### A comparison of density of states near the Fermi level and maximum atomic spin moment among point defects in crystals that contain chromium

For each of 7 point defects in crystals that contain chromium, we calculated the density of states near the Fermi level and maximum atomic spin moment with LDA, using the unnamed plane-wave code.

| crystal | crystal structure | defect | DOS within 0.4 eV of the Fermi level (states/eV per atom) | max. spin moment of an atom (μB) |
|---|---|---|---|---|
| Cr5Te8 | C2/m | Ti-doped, cell of 26 atoms | 0.536 | 2.6 |
| Mn2CrGaN | Pmm2 | 25% Ti | 0.989 | 0.9 |
| Ta3CrSe8 | – | Cl-doped, sheet, cell of 36 atoms | 0.338 | 1.6 |
| Cr2CuSe4 | spinel | Ti-doped, cell of 28 atoms | 0.376 | 2.5 |
| CrW2MoN4 | P-3m1 | Ni-doped, cell of 32 atoms | 0.481 | 0.8 |
| TaCr3CN3 | P3m1 | P-doped, cell of 32 atoms | 0.481 | 0.0 |
| Cr2Te3 | R-3 | Cr vacancy (7-fold site), cell of 29 atoms | 0.579 | 2.5 |

Cl-doped Ta3CrSe8 and Mn2CrGaN with 25% Ti mark the lower and upper limits of the density of states near the Fermi level, with 0.338 states/eV per atom and 0.989 states/eV per atom respectively. Knowing the density of states near the Fermi level of a crystal in this set tells us little about its maximum atomic spin moment. The 3 crystals that contain nitrogen have a mean density of states near the Fermi level of 0.650 states/eV per atom, compared with 0.457 states/eV per atom for the rest.